The table below lists the mean nearest-neighbour distance, transverse speed of sound and Young's modulus of 11 crystals of space group P4/mmm, all calculated with PET-MAD-S 1.6 in UPET.

| crystal | mean nearest-neighbour distance (Å) | transverse speed of sound (km/s) | Young's modulus (GPa) |
|---|---|---|---|
| LiBi | 3.1878 | 1.244 | 32 |
| Te | 3.1866 | 1.166 | 25 |
| SnPbSe2 | 3.0559 | 1.839 | 61 |
| Li3TlTe2Se | 2.8716 | 1.798 | 38 |
| Mg4SiGe | 2.7450 | 4.306 | 112 |
| TaAlRu2 | 2.6689 | 3.207 | 300 |
| Al2RhRu | 2.5817 | 3.835 | 297 |
| Ga2Ru | 2.5396 | 3.036 | 182 |
| SrCdF4 | 2.3860 | 2.213 | 71 |
| Hf2CN | 2.2907 | 3.558 | 401 |
| Sr2LuVO6 | 2.1132 | 3.614 | 206 |

There is a rough trend. A higher transverse speed of sound usually comes with a higher Young's modulus. This does not hold for Mg4SiGe and TaAlRu2, though: the transverse speed of sound of Mg4SiGe is higher (4.306 km/s compared with 3.207 km/s), yet its Young's modulus is lower than that of TaAlRu2 (112 GPa compared with 300 GPa).

A further exception: Al2RhRu has a higher transverse speed of sound than Hf2CN (3.835 km/s and 3.558 km/s), and still its Young's modulus of 297 GPa is lower than the 401 GPa of Hf2CN. The highest transverse speed of sound belongs to Mg4SiGe (4.306 km/s), the lowest to Te (1.166 km/s). A similar transverse speed of sound doesn't mean a similar Young's modulus. Hf2CN has 3.558 km/s and Sr2LuVO6 has 3.614 km/s, but their Young's modulus comes out at 401 GPa and 206 GPa.